### Table of transverse speed of sound, maximum zone-centre phonon frequency without LO shift and Drude plasma energy for crystals that contain copper

The table lists the transverse speed of sound, maximum zone-centre phonon frequency without LO shift and Drude plasma energy of 18 crystals that contain copper, calculated with PBEsol in the unnamed plane-wave code. The mean atomic mass requires no calculation beyond the formula itself.

```
crystal,structure,mean atomic mass (u),transverse speed of sound (km/s),"max. phonon at Γ, no LO shift (cm⁻¹)",Drude plasma energy (eV)
Sc3CuO,Pm-3m,42.88,3.86,516.2,2.693
Ti2AlCu,P4mm,46.57,3.48,295.6,3.521
Al2CuRh3,P4/mmm,71.04,3.33,370.9,4.946
TiCuMo,P4/nmm,69.12,3.26,284.6,4.636
CoCu2Mo,P4mm,70.49,2.97,276.7,4.986
AlCuRu,I4mm,63.87,2.85,304.7,4.780
CuIrWMo,Pmm2,133.89,2.77,243.7,5.026
CuAgIrRu,P4mm,116.18,2.76,253.4,5.040
TiCuAgRu,P4mm,80.09,2.60,274.9,3.315
TaAlCuAg,P4mm,94.84,2.58,324.2,4.816
Ti3Cu2Mo,P4/mmm,61.11,2.53,272.5,4.177
CuAgRu,P3m1,90.83,2.39,234.7,6.290
ZrAlCuAg,P4mm,72.41,2.38,289.2,5.034
InNiCu2,P4/mmm,75.15,2.32,231.8,6.590
AlCuAg,P3m1,66.13,2.27,297.3,7.629
Ta2CuW,P4/mmm,152.32,2.10,195.6,5.025
InCuAg,half-Heusler,95.41,1.32,186.3,8.786
AlCuRh,half-Heusler,64.48,0.95,285.0,5.375
```

Of all entries, InCuAg has the highest Drude plasma energy, 8.786 eV, and Sc3CuO the lowest, 2.693 eV. In this table, the Drude plasma energy tends to fall as the transverse speed of sound rises. Against this tendency, Al2CuRh3 combines a higher transverse speed of sound than TiCuAgRu (3.33 km/s against 2.60 km/s) with a Drude plasma energy that is higher (4.946 eV against 3.315 eV). Another counterexample is found in CoCu2Mo and Ti3Cu2Mo. With 2.97 km/s, CoCu2Mo has a higher transverse speed of sound than Ti3Cu2Mo with 2.53 km/s, while its Drude plasma energy (4.986 eV) is higher than that of Ti3Cu2Mo (4.177 eV). For the 4 crystals that contain titanium, the mean Drude plasma energy comes to 3.912 eV. The remaining crystals average 5.501 eV.